### Density of states near the Fermi level, density, Fermi velocity and volume per atom calculated for crystals of space group I4/mmm that contain silicon

The density of states near the Fermi level, density, Fermi velocity and volume per atom of 8 crystals of space group I4/mmm that contain silicon are listed in the table below. All values were calculated at the r2SCAN level with GPAW.

```
crystal,DOS within 0.2 eV of the Fermi level (states/eV per atom),density (g/cm³),mean Fermi velocity (×10⁵ m/s),volume per atom (Å³)
Pt2Si,0.2,14.9,11.21,15.55
TaNiSi2,0.7,9.2,3.26,13.38
MnSi2,0.2,5.3,4.89,11.65
SiGe2,0.4,5.1,11.67,18.98
NiSi2,0.5,5.1,6.81,12.58
Si2Sn,0.5,4.9,12.46,19.64
VSi2,0.4,4.7,5.33,12.68
CaSi2,0.4,2.2,6.95,24.06
```

The smallest volume per atom is obtained for MnSi2, with 11.65 Å³, and the largest for CaSi2, with 24.06 Å³. A higher Fermi velocity is generally accompanied by a larger volume per atom, although the trend is not strict. This tendency does not hold for SiGe2 and CaSi2. Although SiGe2 has the higher Fermi velocity of the two (11.67 ×10⁵ m/s against 6.95 ×10⁵ m/s), its volume per atom, 18.98 Å³, is smaller than that of CaSi2, 24.06 Å³.